### Summary of effective electron mass and band gap for sheets that contain bismuth

Listed below are 11 sheets that contain bismuth together with their effective electron mass and band gap. These values were obtained from PBEsol calculations in GPAW 26.7.0.

```
crystal	electron mass (mₑ)	band gap (eV)
BiSb3Te4SeS	0.095	0.635
BiAs5Te7Se2	0.091	0.484
AgBiP2Se6	0.168	1.392
SrBiS2F	0.099	0.733
AgBiSb2Se6	0.104	0.503
BiAs3Te3Se3	0.091	0.536
SrBiO2F	0.202	1.377
SrBiTe2F	0.127	0.821
ScGeBiSe4	0.229	0.965
AgBiAs2Se6	0.109	0.691
SrBiSe2F	0.108	0.689
```

As a rule, though not without exceptions, the crystals with the larger effective electron mass are also those with the larger band gap. The tendency is not followed by AgBiSb2Se6 and BiSb3Te4SeS. Here AgBiSb2Se6 has the larger effective electron mass, 0.104 mₑ compared with 0.095 mₑ, while its band gap of 0.503 eV is smaller than the value of 0.635 eV for BiSb3Te4SeS. A second exception is given by ScGeBiSe4 and AgBiP2Se6. Of the two, the larger effective electron mass belongs to ScGeBiSe4 (0.229 mₑ, against 0.168 mₑ for AgBiP2Se6), while its band gap of 0.965 eV is nonetheless smaller than the 1.392 eV of AgBiP2Se6.